### Films that contain boron, calculated electron affinity, ionisation energy and minimum direct gap

The table below lists electron affinity, ionisation energy and minimum direct gap for 11 films that contain boron, calculated with PBE in VASP. All structures had been relaxed with PBEsol before these calculations.

```
crystal           crystal structure    film  electron affinity (eV)  ionisation energy (eV)  minimum direct gap (eV)
BN(11-20)                  wurtzite   7.6 Å                    2.65                   6.614                    4.236
B4PN3(010)                       Cm   6.8 Å                    3.53                   5.581                    2.548
AlGaB2N4(11-20)                P3m1   7.2 Å                    2.90                   5.071                    2.181
AlBN2(11-20)                   P3m1   4.3 Å                    3.06                   4.910                    1.938
CuBS2(110)                    I-42d   7.0 Å                    3.90                   5.341                    1.502
BAs(110)                zinc blende  21.9 Å                    4.79                   5.031                    1.486
AlBPN(010)                       Cm   6.1 Å                    3.71                   4.945                    1.252
AlB2Sb2As(11-20)               P3m1   3.8 Å                    4.04                   5.077                    1.217
Al2B3As5(11-20)                 R3m   7.2 Å                    4.48                   5.072                    0.870
B2PN(11-20)                     R3m   7.2 Å                    4.83                   4.995                    0.799
AlBP2(11-20)                   P3m1  13.9 Å                    4.12                   4.550                    0.739
```

The table shows a tendency for electron affinity to be smaller where minimum direct gap is larger. The tendency does not hold for BAs(110) and AlB2Sb2As(11-20). With minimum direct gap values of 1.486 eV and 1.217 eV, the electron affinity of BAs(110) is larger: 4.79 eV against 4.04 eV.